**Computed density and lattice parameter a, crystals with the Heusler structure**

Here we list 12 crystals with the Heusler structure together with their density and lattice parameter a. The values are results of LDA calculations that we run in CP2K. The mean atomic mass is not a calculated result. It follows from the formula.

\begin{tabular}{lrrr}
\hline
crystal & mean atomic mass (u) & density (g/cm³) & a (Å) \\
\hline
LaAlHg2 & 141.77 & 10.163 & 7.1830 \\
ZrInCu2 & 83.28 & 8.883 & 6.2921 \\
YInCu2 & 82.70 & 8.117 & 6.4688 \\
MnNi2Sb & 73.52 & 9.393 & 5.9247 \\
ZrZnCu2 & 70.92 & 8.418 & 6.0717 \\
MgNi2Sb & 65.86 & 7.881 & 6.0553 \\
ZnCo2Ge & 63.97 & 9.656 & 5.6042 \\
ZrAlCu2 & 61.32 & 7.120 & 6.1165 \\
TiZnNi2 & 57.66 & 8.152 & 5.7279 \\
KNa2Sb & 51.71 & 3.205 & 7.5396 \\
VFe2Si & 47.68 & 7.555 & 5.5142 \\
VAlFe2 & 47.40 & 7.242 & 5.5818 \\
\hline
\end{tabular}

The table shows a tendency for mean atomic mass and density to rise together. Compare YInCu2 with ZnCo2Ge: YInCu2 has the higher mean atomic mass, 82.70 u against 63.97 u, while its density of 8.117 g/cm³ is lower than the 9.656 g/cm³ of ZnCo2Ge. Although YInCu2 has the heavier atoms, it has the lower density. Its volume per atom of 16.9 Å³, against 11.0 Å³ for ZnCo2Ge, more than makes up for the extra mass. Of all crystals in the table, LaAlHg2 has the highest density (10.163 g/cm³) and KNa2Sb the lowest (3.205 g/cm³). Averaging the density gives 6.826 g/cm³ over the 3 crystals that contain antimony and 8.367 g/cm³ over the others.